**Calculated maximum atomic spin moments of crystals of space group Fm-3m**

The table holds calculated maximum atomic spin moments for 19 crystals of space group Fm-3m. The method was LAK, and the program was VASP 6.6.1. Structure relaxation was done earlier, with PBEsol. The mean atomic mass needs no calculation of the crystal. The formula is enough.

<table>
<tr><th>crystal</th><th>mean atomic mass (u)</th><th>max. spin moment of an atom (μB)</th></tr>
<tr><td>Ba2NiMoO6</td><td>52.53</td><td>1.71</td></tr>
<tr><td>Cs2VPbI6</td><td>128.54</td><td>2.64</td></tr>
<tr><td>K2MnCuF6</td><td>31.07</td><td>4.29</td></tr>
<tr><td>Rb2KVF6</td><td>37.50</td><td>1.87</td></tr>
<tr><td>K2MnAgF6</td><td>35.50</td><td>3.92</td></tr>
<tr><td>Ba2FeWO6</td><td>61.03</td><td>3.88</td></tr>
<tr><td>Ca2NiMoO6</td><td>33.08</td><td>1.69</td></tr>
<tr><td>Ba2CaIrO6</td><td>60.30</td><td>1.75</td></tr>
<tr><td>Sr2NiMoO6</td><td>42.59</td><td>1.70</td></tr>
<tr><td>NiMoPb2O6</td><td>66.50</td><td>1.71</td></tr>
<tr><td>Cs2VPbCl6</td><td>73.67</td><td>2.62</td></tr>
<tr><td>La2FeSnS6</td><td>64.47</td><td>3.33</td></tr>
<tr><td>Ba2IrBiO6</td><td>77.19</td><td>1.25</td></tr>
<tr><td>Ba2VSbO6</td><td>54.34</td><td>1.87</td></tr>
<tr><td>Fe3Sn</td><td>71.56</td><td>2.81</td></tr>
<tr><td>K2MnAuF6</td><td>44.41</td><td>3.95</td></tr>
<tr><td>Ba2ZrRuO6</td><td>56.29</td><td>1.49</td></tr>
<tr><td>Ba2SrIrO6</td><td>65.05</td><td>1.79</td></tr>
<tr><td>K2LiMnF6</td><td>25.41</td><td>3.76</td></tr>
</table>

Is the maximum atomic spin moment related to the mean atomic mass here? The table shows no clear link.